For 10 sheets that contain tin, the ionisation energy, electron affinity and minimum direct gap given below were computed with VASP 6.6.1 at the optB86b-vdW level. The crystal structures entering these calculations had been optimized with PBE+D3(BJ).

```
crystal,form,ionisation energy (eV),electron affinity (eV),minimum direct gap (eV)
BaSnF4,2 layers,5.74,2.3,3.42
SnO,3 layers,4.47,3.9,1.89
SnPbO2,4 layers,4.92,4.1,1.73
PtSnSe2S2,single layer,6.08,4.9,1.49
PtSnS4,single layer,6.22,5.0,1.73
SnS2,3 layers,6.80,5.4,1.66
SnSeS,3 layers,6.21,5.5,0.80
GeSnSe4,single layer,5.86,5.7,0.36
GeSn3Se8,2 layers,5.98,5.7,0.37
ZrSnS4,2 layers,6.67,6.5,0.88
```

Among the crystals considered, ZrSnS4 has the largest electron affinity (6.5 eV), while BaSnF4 has the smallest (2.3 eV). The data indicate an inverse tendency: where the minimum direct gap is larger, the electron affinity is mostly smaller. A counterexample is given by ZrSnS4 and GeSnSe4. With a minimum direct gap of 0.88 eV, ZrSnS4 exceeds GeSnSe4 (0.36 eV) in this respect, but its electron affinity, 6.5 eV, is larger than the 5.7 eV found for GeSnSe4. Averaged over the 5 crystals that contain sulfur, the electron affinity is 5.5 eV. The other crystals average 4.3 eV.